## Crystals that contain silver: minimum optical phonon frequency, minimum direct gap and maximum zone-centre phonon frequency without LO shift

In the following table I have gathered the minimum optical phonon frequency, minimum direct gap and maximum zone-centre phonon frequency without LO shift of 15 crystals that contain silver, which were obtained from HSE06 calculations carried out in the unnamed plane-wave code.

| crystal | structure | min. optical phonon at Γ (cm⁻¹) | minimum direct gap (eV) | max. phonon at Γ, no LO shift (cm⁻¹) |
|---|---|---|---|---|
| LiAgB2O4 | I-4 | 127.64 | 5.30 | 969.5 |
| LiAgB2S4 | I-4 | 88.20 | 3.46 | 691.1 |
| LaAgO2 | R-3m | 84.91 | 4.29 | 573.4 |
| InAgO2 | R-3m | 81.71 | 2.54 | 616.2 |
| GaAgO2 | R-3m | 81.18 | 3.45 | 675.1 |
| LiAl2AgS4 | I-4 | 70.19 | 4.13 | 442.3 |
| LiAgB2Se4 | I-4 | 59.58 | 2.93 | 615.3 |
| LiIn2AgS4 | I-4 | 56.39 | 2.41 | 339.6 |
| LiAl2AgSe4 | I-4 | 50.74 | 3.18 | 369.8 |
| BaAgSeF | P4/nmm | 50.37 | 2.24 | 262.1 |
| ZnAg2SiSe2S2 | C2 | 47.61 | 1.95 | 499.9 |
| LiAl2AgTe4 | I-4 | 42.17 | 2.75 | 329.4 |
| ZnAg2SnS4 | I-4 | 38.80 | 1.69 | 346.3 |
| AlCd2AgSe4 | I-42m | 38.09 | 1.81 | 348.6 |
| AgInTe2 | I-42d | 32.23 | 0.98 | 165.2 |

In most cases, the crystals with a larger minimum direct gap are also the ones whose minimum optical phonon frequency is higher, so the two properties tend to rise together. An example that breaks the trend is LiAl2AgSe4, whose minimum direct gap of 3.18 eV is larger than the 2.54 eV of InAgO2, but whose minimum optical phonon frequency of 50.74 cm⁻¹ is lower than the 81.71 cm⁻¹ of InAgO2. Among the 4 crystals that contain oxygen, the minimum optical phonon frequency averages 93.86 cm⁻¹, whereas the other crystals average 52.22 cm⁻¹. For the series LiAgB2O4 127.64 cm⁻¹, LiAgB2S4 88.20 cm⁻¹, LiAgB2Se4 59.58 cm⁻¹, in which a single element moves down its group of the periodic table, each step brings a decrease in minimum optical phonon frequency. Of all the crystals in the table, LiAgB2O4 has the highest minimum optical phonon frequency at 127.64 cm⁻¹, while AgInTe2 has the lowest minimum optical phonon frequency at 32.23 cm⁻¹.